The data set covers 8 crystals that contain phosphorus. For each crystal it gives minimum direct gap and effective electron mass, calculated with WC using FLEUR. The structures used here come from an earlier relaxation with PBE.

```
crystal            minimum direct gap (eV)  electron mass (mₑ)
BaCa2AsP (P4mm)                        1.7               0.300
AlGa3P4 (Cm)                           1.3               0.184
BaSr2AsP (P4mm)                        1.2               0.272
AlGa2AsP2 (P3m1)                       1.2               0.096
AlGaInP3 (P3m1)                        0.9               0.099
AlIn2AsP2 (P3m1)                       0.7               0.056
Ga5InAs3P3 (P3m1)                      0.3               0.030
Al2SbP (R3m)                           0.3               0.141
```

The mean minimum direct gap is 0.6 eV for the 3 crystals that contain indium. For the remaining crystals it is 1.1 eV. A larger effective electron mass tends to go with a larger minimum direct gap. Compare Al2SbP with AlGa2AsP2. The effective electron mass of Al2SbP, 0.141 mₑ, is larger than the 0.096 mₑ of AlGa2AsP2. The minimum direct gap of Al2SbP, 0.3 eV, is smaller than the 1.2 eV of AlGa2AsP2. This goes against the tendency.